Below, change in volume per atom, distance to the site's neighbours and density of states near the Fermi level for 16 point defects in crystals that contain niobium. All of it was calculated in the unnamed plane-wave code at the r2SCAN level.

| crystal | crystal structure | defect | change in volume (%) | mean distance to neighbours (Å) | DOS within 0.4 eV of the Fermi level (states/eV per atom) |
|---|---|---|---|---|---|
| Ti3Nb2CN4 | Cm | W-doped, cell of 30 atoms | -0.57 | 2.178 | 0.387 |
| Nb3Ir | Pm-3n | 12.5% Pt | 0.20 | 2.898 | 0.733 |
| TaNbP2 | Imm2 | 25% As | 2.47 | 2.582 | 0.207 |
| Nb4N5 | I4/m | 20% P | 11.43 | 2.404 | 0.431 |
| NbWSi2C4 | P3m1 | B-doped, cell of 32 atoms | 0.91 | 2.095 | 0.335 |
| Hf2Ta3Nb3C8 | Cm | 12.5% O | 0.01 | 2.356 | 0.282 |
| TiNb2MoSi8 | C222 | 12.5% Bi | 9.21 | 3.010 | 0.347 |
| Ta3Nb5N8 | Pm | 20% Pb | 5.82 | 2.451 | 0.247 |
| BaNb4O6 | P4/mmm | Ca-doped, cell of 44 atoms | -0.69 | 2.903 | 0.232 |
| Ta5NbN6 | Pm | V-doped, cell of 24 atoms | -1.18 | 1.958 | 0.129 |
| Nb | bcc | 3.12% As | -0.61 | 2.844 | 1.214 |
| NbN | NiAs type | Zn-doped, cell of 36 atoms | -0.22 | 2.251 | 0.251 |
| Nb3Si | Pm-3n | Ga-doped, cell of 32 atoms | 0.56 | 2.894 | 1.026 |
| NbAl3 | I4/mmm | Hg-doped, cell of 36 atoms | 1.01 | 2.861 | 0.209 |
| NbAl6W | P4/mmm | 2.08% Zn | -0.10 | 2.787 | 0.349 |
| CaNbPd6 | P4/mmm | La-doped, cell of 32 atoms | 1.06 | 2.935 | 0.242 |

In this table, distance to the site's neighbours and density of states near the Fermi level show no clear relation. Ga-doped Nb3Si and La-doped CaNbPd6 have nearly the same distance to the site's neighbours, 2.894 Å and 2.935 Å, but clearly different densities of states near the Fermi level, 1.026 states/eV per atom and 0.242 states/eV per atom. The highest density of states near the Fermi level belongs to Nb with 3.12% As, at 1.214 states/eV per atom, and the lowest density of states near the Fermi level to V-doped Ta5NbN6, at 0.129 states/eV per atom.